Values of band gap and lattice parameter a for crystals of space group R3m

This table covers 9 crystals of space group R3m. For each crystal it gives band gap and lattice parameter a, as calculated with vdW-DF in SIESTA 5.4.2.

```json
[
  {"crystal": "Al2O3", "band gap (eV)": 4.19, "a (Å)": 3.05},
  {"crystal": "Mg2ZnCdO4", "band gap (eV)": 1.46, "a (Å)": 3.15},
  {"crystal": "Sc4In3N7", "band gap (eV)": 0.93, "a (Å)": 3.31},
  {"crystal": "ZnSiN2", "band gap (eV)": 0.66, "a (Å)": 3.12},
  {"crystal": "NaBS2", "band gap (eV)": 0.45, "a (Å)": 3.54},
  {"crystal": "NbMoCN", "band gap (eV)": 0.00, "a (Å)": 3.17},
  {"crystal": "TiNbCN", "band gap (eV)": 0.00, "a (Å)": 3.12},
  {"crystal": "NbCrCN", "band gap (eV)": 0.00, "a (Å)": 3.12},
  {"crystal": "NbWCN", "band gap (eV)": 0.00, "a (Å)": 3.19}
]
```

Split the table by whether the crystals contain nitrogen. The 6 that do have a mean band gap of 0.27 eV. The others have a mean of 2.03 eV. Sorting the table by the lattice parameter a does not bring the band gaps into any clear order.

Not every crystal listed here is known to be makeable. Some exist only as calculated structures.